**Properties of point defects in crystals that contain silicon: change in volume per atom, distance to the site's neighbours and maximum gap near the Fermi level**

For 12 point defects in crystals that contain silicon, the change in volume per atom, distance to the site's neighbours and maximum gap near the Fermi level were computed with r2SCAN+rVV10 using the unnamed code, and the results are given in the table.

| crystal | crystal structure | defect | change in volume (%) | mean distance to neighbours (Å) | max. gap near the Fermi level (eV) |
|---|---|---|---|---|---|
| Si2Ge | P3m1 | P-doped, cell of 54 atoms | −0.47 | 2.36 | 0.639 |
| Ca2SiO4 | I4/mmm | H-doped, cell of 35 atoms | 1.02 | 1.83 | 4.388 |
| SiS2 | Ibam | Fe-doped, cell of 48 atoms | −0.01 | 2.20 | 1.217 |
| Si3N4 | P6_3/m | 16.7% Nb | 8.19 | 1.97 | 1.543 |
| Cd2Si2As3P | C2 | S-doped, cell of 32 atoms | 0.66 | 2.50 | 1.052 |
| SiC | P6_3mc | 12.5% In | 6.02 | 2.17 | 0.226 |
| MgCu2SiS4 | Pmn2_1 | Ga-doped, cell of 32 atoms | 1.08 | 2.26 | 2.233 |
| ZrSiO4 | I4_1/amd | W-doped, cell of 48 atoms | −0.53 | 2.17 | 2.868 |
| Cu2SiS3 | Cmc2_1 | Cl-doped, cell of 36 atoms | 1.49 | 2.55 | 0.559 |
| HfSiO4 | I4_1/amd | Zn-doped, cell of 48 atoms | 1.49 | 1.82 | 5.570 |
| Mg2SiO4 | P-3m1 | In-doped, cell of 42 atoms | 2.55 | 2.03 | 4.829 |
| Y2Si2O7 | C2/m | B-doped, cell of 33 atoms | −1.66 | 1.49 | 4.244 |

At 2.55 Å, Cl-doped Cu2SiS3 has the largest distance to the site's neighbours in the table, and B-doped Y2Si2O7, at 1.49 Å, has the smallest. As a rule, though with some exceptions, the distance to the site's neighbours is smaller for crystals whose maximum gap near the Fermi level is larger. Against this tendency, the distance to the site's neighbours of S-doped Cd2Si2As3P is larger than that of SiC with 12.5% In, 2.50 Å as opposed to 2.17 Å, even though S-doped Cd2Si2As3P has the larger maximum gap near the Fermi level of the two (1.052 eV as opposed to 0.226 eV).